**Net spin moment per atom and density of states near the Fermi level of crystals of space group Fm-3m**

This table records the calculated net spin moment per atom and density of states near the Fermi level for 10 crystals of space group Fm-3m. All calculations were done with LDA (VWN) in FLEUR. The calculations started from crystal structures that had been relaxed with PBEsol.

\begin{tabular}{lrr}
\hline
crystal & net moment per atom (μB) & DOS within 0.2 eV of the Fermi level (states/eV per atom) \\
\hline
Ru3Si & 0.334 & 1.49 \\
Ba2TiRuO6 & 0.144 & 0.45 \\
FeNi6Pt & 0.857 & 1.17 \\
Ba2RuSnO6 & 0.207 & 0.46 \\
AlFe3 & 1.355 & 1.03 \\
Fe3Si & 1.102 & 0.98 \\
Sr2FeWSe6 & 0.370 & 0.82 \\
Cs2TiInH6 & 0.100 & 0.63 \\
BaSrRu2O6 & 0.200 & 0.78 \\
Sr2FeMoSe6 & 0.408 & 0.94 \\
\hline
\end{tabular}

On the whole, the net spin moment per atom was larger where the density of states near the Fermi level was higher, although the tendency was not strict. Against this tendency, Ru3Si had a higher density of states near the Fermi level than Fe3Si (1.49 states/eV per atom against 0.98 states/eV per atom) but a net spin moment per atom that was smaller (0.334 μB against 1.102 μB). In this set, the net spin moment per atom was largest for AlFe3, with 1.355 μB, and smallest for Cs2TiInH6, with 0.100 μB. Splitting the table gave a mean net spin moment per atom of 0.818 μB for the 5 crystals that contain iron and of 0.197 μB for the rest.